We calculated the bulk modulus, elastic constant C33 and lattice parameter a of 11 crystals of space group P-4m2. The method was Stillinger-Weber. The calculations ran in LAMMPS. The mean atomic mass is not a result of the calculations. It follows from the formula.

```
crystal      bulk modulus (GPa)  mean atomic mass (u)  C33 (GPa)  a (Å)
Zn4TeSeS2                    90                    67      112.7   4.02
Zn6Te3SeS2                   84                    77      103.8   4.10
CdHgS2                       65                    94       99.9   4.13
Zn6Te4SeS                    71                    84       91.8   4.17
Cd4TeSeS2                    53                    90       88.6   4.25
Zn3CdTe2Se2                  61                    90       85.8   4.20
Cd2TeS                       49                    96       81.4   4.32
Hg4TeSeS2                    55                   134       75.6   4.26
Cd2TeSe                      47                   108       73.9   4.42
Cd4Te3Se                     45                   114       68.3   4.50
ZnCd2HgTe4                   45                   125       63.2   4.50
```

Crystals with a larger lattice parameter a mostly have a lower elastic constant C33. Compare Cd4TeSeS2 with Zn3CdTe2Se2. Cd4TeSeS2 has a lattice parameter a of 4.25 Å, Zn3CdTe2Se2 one of 4.20 Å. Still, Cd4TeSeS2 has a higher elastic constant C33, with 88.6 GPa against 85.8 GPa. The mean elastic constant C33 is 93.4 GPa for the 7 crystals that contain sulfur. It is 72.8 GPa for the others.

Calculations of this kind do not show whether all of these crystals can be made. Some of them exist only on paper.